The table below lists the band gaps of 10 crystals that contain phosphorus, as calculated with PW91 in SIESTA 5.4.2. The structures on which these results rest had been relaxed with PBEsol beforehand. The column of mean atomic masses is derived from the formulas and not from the calculations.

| crystal | structure | mean atomic mass (u) | band gap (eV) |
|---|---|---|---|
| Mg2Pb2As3P | R3m | 89.84 | 0.000 |
| Be2Pb2As3P | R3m | 86.02 | 0.000 |
| Al5SbAs2P2 | I-4m2 | 46.85 | 0.956 |
| NbVPC | R3m | 46.71 | 0.000 |
| K4BiPCl12 | R-3m | 45.65 | 0.808 |
| B5SbAs2P2 | I-4m2 | 38.76 | 0.401 |
| Al5GaP6 | P3m1 | 32.54 | 1.707 |
| Li3PS4 | I-42m | 22.50 | 2.917 |
| AlB2PN2 | P3m1 | 17.93 | 0.797 |
| AlB2PN2 | Cm | 17.93 | 1.016 |

In most cases, the crystals whose mean atomic mass is higher are those whose band gap is smaller. Consider, as a counterexample, Al5SbAs2P2 and B5SbAs2P2. The mean atomic mass is 46.85 u for Al5SbAs2P2 and 38.76 u for B5SbAs2P2, whereas the band gap is 0.956 eV and 0.401 eV, so the band gap of Al5SbAs2P2 is larger despite its higher mean atomic mass.